Table of density and volume per atom: crystals that contain gallium

The density and volume per atom of 11 crystals that contain gallium were computed in UPET at the PET-OMAD-S level and are listed here. The mean atomic mass is not a calculated result but follows from the formula.

| crystal | mean atomic mass (u) | density (g/cm³) | volume per atom (Å³) |
|---|---|---|---|
| Sc4Al2GaInN8 (P2/m) | 33 | 5.245 | 10.5 |
| GaN (wurtzite) | 42 | 6.109 | 11.4 |
| Al4Ga3InN8 (Cm) | 34 | 4.953 | 11.4 |
| AlGa2In2N5 (Imm2) | 47 | 6.084 | 12.7 |
| MgCr6Al2GaAs3 (P-6m2) | 53 | 6.389 | 13.7 |
| Ga2In3N5 (Cm) | 55 | 6.691 | 13.7 |
| Al2Ga3P5 (I-4m2) | 42 | 3.427 | 20.3 |
| Al3GaCd2S8 (C2) | 45 | 3.392 | 22.1 |
| GaInP2 (R3m) | 62 | 4.498 | 22.7 |
| AlGa2InSb3As (Cm) | 90 | 5.229 | 28.6 |
| AlGa2In2Sb5 (I-4m2) | 100 | 5.388 | 31.0 |

Crystals with a larger volume per atom mostly have a higher mean atomic mass as well. The tendency fails for Al2Ga3P5 and AlGa2In2N5. Although Al2Ga3P5 has the larger volume per atom, 20.3 Å³ against 12.7 Å³, its mean atomic mass of 42 u is lower than the 47 u of AlGa2In2N5. AlGa2In2Sb5 has the largest volume per atom, 31.0 Å³, while Sc4Al2GaInN8 has the smallest, 10.5 Å³. Of the crystals listed, 5 contain nitrogen. Their mean volume per atom is 11.9 Å³, while that of the others is 23.1 Å³.